The table below lists the mean nearest-neighbour distance, work function, surface energy and density of states near the Fermi level of 7 films that contain ruthenium, calculated with LDA in GPAW 26.7.0.

| crystal | crystal structure | film | mean nearest-neighbour distance (Å) | work function (eV) | surface energy (J/m²) | DOS within 0.2 eV of the Fermi level (states/eV per atom) |
|---|---|---|---|---|---|---|
| TiRu(110) | CsCl type | 10.7 Å | 2.5639 | 4.758 | 2.97 | 0.68 |
| NbAlRu2(110) | P4/mmm | 8.7 Å | 2.5611 | 4.821 | 2.58 | 0.53 |
| RhRu2(001) | C2/c | 6.4 Å | 2.5560 | 5.416 | 3.00 | 1.44 |
| ScRuGe(10-10) | P-62m | 11.9 Å | 2.5405 | 4.165 | 2.33 | 0.59 |
| Al2Ru(110) | antifluorite | 8.2 Å | 2.4586 | 4.601 | 1.75 | 0.58 |
| AlRu(001) | P2_13 | 4.8 Å | 2.4458 | 4.547 | 2.27 | 1.26 |
| Al2CoRu(001) | P2_1 | 9.3 Å | 2.3992 | 4.763 | 2.62 | 1.11 |

The surface energy and the work function show a broad tendency to go together. Crystals with a higher surface energy mostly also have a larger work function. The trend does not hold for all pairs. The surface energy of TiRu(110) is higher than that of NbAlRu2(110) (2.97 J/m² against 2.58 J/m²), but its work function is smaller (4.758 eV against 4.821 eV).